# Computed maximum atomic spin moment and maximum gap near the Fermi level for a set of nitrogen-doped crystals that contain oxygen

Using PBEsol as implemented in GPAW, we computed the maximum atomic spin moment and maximum gap near the Fermi level of 8 nitrogen-doped crystals that contain oxygen, and the table shows them side by side. Before these calculations, the crystal structures were relaxed with PBE.

```json
[
  {"crystal": "SnSiO4", "crystal structure": "P2_1", "defect": "N-doped, cell of 24 atoms", "max. spin moment of an atom (μB)": 0.29, "max. gap near the Fermi level (eV)": 1.86},
  {"crystal": "SiO2", "crystal structure": "P1", "defect": "N-doped, cell of 24 atoms", "max. spin moment of an atom (μB)": 0.29, "max. gap near the Fermi level (eV)": 4.81},
  {"crystal": "LiO", "crystal structure": "P6_3/mmc", "defect": "N-doped, cell of 32 atoms", "max. spin moment of an atom (μB)": 0.23, "max. gap near the Fermi level (eV)": 0.66},
  {"crystal": "InGaZnO4", "crystal structure": "R3m", "defect": "N-doped, cell of 28 atoms", "max. spin moment of an atom (μB)": 0.20, "max. gap near the Fermi level (eV)": 0.48},
  {"crystal": "ZrHf2TiO8", "crystal structure": "P-42m", "defect": "N-doped, cell of 24 atoms", "max. spin moment of an atom (μB)": 0.18, "max. gap near the Fermi level (eV)": 2.81},
  {"crystal": "SiGeO4", "crystal structure": "C2", "defect": "N-doped, cell of 36 atoms", "max. spin moment of an atom (μB)": 0.32, "max. gap near the Fermi level (eV)": 2.82},
  {"crystal": "Na2CuAgO4", "crystal structure": "P-1", "defect": "N-doped, cell of 24 atoms", "max. spin moment of an atom (μB)": 0.30, "max. gap near the Fermi level (eV)": 0.55},
  {"crystal": "GaInO3", "crystal structure": "P6_3/mmc", "defect": "N-doped, cell of 30 atoms", "max. spin moment of an atom (μB)": 0.30, "max. gap near the Fermi level (eV)": 1.00}
]
```

There is no obvious trend linking maximum gap near the Fermi level to maximum atomic spin moment among these crystals.